Density and volume per atom of crystals of space group Cmmm

Below you'll find the density and volume per atom of 11 crystals of space group Cmmm. Everything was calculated in VASP at the PW91 level. Just to be clear, the mean atomic mass comes from the formula, not from the calculations.

| crystal | density (g/cm³) | volume per atom (Å³) | mean atomic mass (u) |
|---|---|---|---|
| MoS2O9 | 3.584 | 11.7 | 25.34 |
| TiSiO4 | 4.145 | 9.3 | 23.32 |
| ZrSiO4 | 4.817 | 10.5 | 30.55 |
| Re2MoO9 | 5.610 | 15.1 | 51.03 |
| GeSnO4 | 6.308 | 11.2 | 42.56 |
| TaAl6W | 7.008 | 15.6 | 65.84 |
| TaGe | 10.704 | 19.7 | 126.79 |
| Ti3TaW4 | 13.330 | 16.5 | 132.49 |
| NbW5 | 16.991 | 16.5 | 168.68 |
| W5Mo | 17.357 | 16.2 | 169.19 |
| TaW | 17.783 | 17.0 | 182.39 |

TaW has the highest density here, 17.783 g/cm³. At the other end is MoS2O9, with 3.584 g/cm³. There's a general trend here: the higher the mean atomic mass, the higher the density, more or less. It doesn't hold for MoS2O9 compared with TiSiO4. Its mean atomic mass is higher (25.34 u against 23.32 u), yet its density, at 3.584 g/cm³, is lower than that of TiSiO4, at 4.145 g/cm³. Compare the volumes per atom: 11.7 Å³ for MoS2O9 and 9.3 Å³ for TiSiO4. That difference is the whole reason MoS2O9 comes out less dense, even though its atoms weigh more. If you split off the 5 crystals that contain oxygen, their average density is 4.893 g/cm³, compared with 13.862 g/cm³ for the others.